**Volume per atom, band gap and maximum atomic spin moment of crystals of space group I-4m2 that contain oxygen**

None of the values below were measured. The volume per atom, band gap and maximum atomic spin moment of these 14 crystals of space group I-4m2 that contain oxygen were calculated with PBEsol in VASP. Unlike the other columns, the mean atomic mass needs no calculation, since the formula alone fixes it.

```
crystal      mean atomic mass (u)  volume per atom (Å³)  band gap (eV)  max. spin moment of an atom (μB)
TiFeO4                      27.95                10.768          0.000                             2.100
TiNbSiGeO8                  30.79                10.573          0.000                             0.589
ErScP2O8                    33.51                11.148          0.000                             2.874
MgCo4O5                     34.00                10.909          0.000                             2.361
NbCrO4                      34.82                11.813          0.000                             2.712
LiCr4BiO8                   39.42                11.071          1.131                             2.689
La2Ti3CoO10                 40.02                12.036          0.000                             2.552
LaGdP2O8                    40.51                12.946          3.277                             6.790
NbRuO4                      43.00                11.744          0.000                             0.202
HfVO4                       48.90                12.198          0.000                             0.994
Na2LaNdO4                   49.14                15.454          0.527                             2.830
TaFeO4                      50.13                12.200          0.988                             3.691
MnTeO                       66.18                18.878          0.000                             2.848
LaNdAg2O4                   70.36                15.667          0.000                             2.740
```

Where the volume per atom is larger, the mean atomic mass is mostly higher too. The tendency has exceptions, among them La2Ti3CoO10 and NbRuO4. Although the volume per atom of La2Ti3CoO10 is larger, at 12.036 Å³ against 11.744 Å³, its mean atomic mass is lower: 40.02 u against 43.00 u. In volume per atom, Na2LaNdO4 and LaNdAg2O4 hardly differ (15.454 Å³ and 15.667 Å³), yet the mean atomic mass of Na2LaNdO4 is 49.14 u while that of LaNdAg2O4 is 70.36 u. Looking at volume per atom alone, MnTeO leads with 18.878 Å³, and TiNbSiGeO8 trails with 10.573 Å³.

A word of caution: calculations like these do not show that each crystal can be made, and some have never existed outside of paper.